Point defects in crystals that contain aluminium: density of states near the Fermi level and maximum shift of a host atom

This entry records density of states near the Fermi level and maximum shift of a host atom for 9 point defects in crystals that contain aluminium. None of the values are measured: each comes from an r2SCAN calculation in VASP.

\begin{tabular}{lrrrr}
\hline
crystal & crystal structure & defect & DOS within 0.4 eV of the Fermi level (states/eV per atom) & max. shift of a host atom (Å) \\
\hline
LiAlAg2 & Heusler & Ag vacancy, cell of 31 atoms & 0.276 & 0.16 \\
Al6Cu2Ru & P-3m1 & Ru vacancy, cell of 35 atoms & 0.343 & 0.05 \\
TaAl10W & P312 & Ta-on-Al antisite (site 2 of 5), cell of 36 atoms & 0.226 & 0.05 \\
AlB3Sb2P2 & Cmm2 & Al vacancy, cell of 31 atoms & 0.151 & 0.38 \\
AlAg & Pm & Ag vacancy (site 4 of 4), cell of 31 atoms & 0.304 & 0.12 \\
Ti6Al16Ir7 & Fm-3m & Ti-on-Al antisite (13-fold site), cell of 29 atoms & 0.447 & 0.05 \\
Al2PN & R-3m & Al-on-P antisite, cell of 28 atoms & 0.129 & 0.27 \\
AlInSbN & R3m & In vacancy, cell of 27 atoms & 0.180 & 0.54 \\
Al7Cu & C2/m & Cu-on-Al antisite (site 2 of 4), cell of 24 atoms & 0.374 & 0.04 \\
\hline
\end{tabular}

Maximum shift of a host atom runs from 0.04 Å for the Cu-on-Al antisite in Al7Cu up to 0.54 Å for the In vacancy in AlInSbN. By and large, the density of states near the Fermi level falls as the maximum shift of a host atom rises. Crystals whose maximum shift of a host atom is larger tend to have a density of states near the Fermi level that is lower.

Compare the Ag vacancy in AlAg and the Ta-on-Al antisite in TaAl10W. Although the Ag vacancy in AlAg has the larger maximum shift of a host atom (0.12 Å, with 0.05 Å for the Ta-on-Al antisite in TaAl10W), its density of states near the Fermi level is higher, at 0.304 states/eV per atom against 0.226 states/eV per atom. Likewise for the In vacancy in AlInSbN and the Al-on-P antisite in Al2PN, where the In vacancy in AlInSbN has the larger maximum shift of a host atom of the two at 0.54 Å (against 0.27 Å for the Al-on-P antisite in Al2PN) but a density of states near the Fermi level of 0.180 states/eV per atom, which is higher than the 0.129 states/eV per atom found for the Al-on-P antisite in Al2PN.